### Films with (100) faces that contain oxygen: surface energy and band gap

For 12 films with (100) faces that contain oxygen, we calculated surface energy and band gap with PBE, using CP2K 2026.2. The results are given in the following table.

| crystal | crystal structure | film | surface energy (J/m²) | band gap (eV) |
|---|---|---|---|---|
| RuO2(100) | rutile | 6.7 Å | 1.4 | 0.00 |
| Na3WMo2O6(100) | C2/m | 10.1 Å | 1.2 | 0.00 |
| Sr2PdO3(100) | Immm | 7.2 Å | 1.1 | 0.00 |
| AlGaTeO6(100) | P-42_1m | 9.1 Å | 1.1 | 0.98 |
| Sr2ZrTiO6(100) | I4/m | 8.5 Å | 1.0 | 2.86 |
| Mg2Zn3O5(100) | C2/m | 13.6 Å | 1.0 | 1.27 |
| MoSiO4(100) | Cmmm | 6.3 Å | 0.8 | 0.00 |
| WO3(100) | P4/ncc | 10.7 Å | 0.7 | 1.39 |
| LaZnSbO(100) | P4/nmm | 4.2 Å | 0.5 | 0.56 |
| NbSi2BiO8(100) | I-4m2 | 6.9 Å | 0.4 | 2.16 |
| HfTiO4(100) | Pmn2_1 | 5.9 Å | 0.3 | 4.10 |
| SnO2(100) | I-4 | 10.0 Å | 0.1 | 1.82 |

When the crystals are compared pairwise, the one with the larger band gap mostly has the lower surface energy. An exception is found in AlGaTeO6(100) and MoSiO4(100). The band gap is 0.98 eV for AlGaTeO6(100) and 0.00 eV for MoSiO4(100), so AlGaTeO6(100) has the larger band gap, while its surface energy, 1.1 J/m², is higher than that of MoSiO4(100), 0.8 J/m².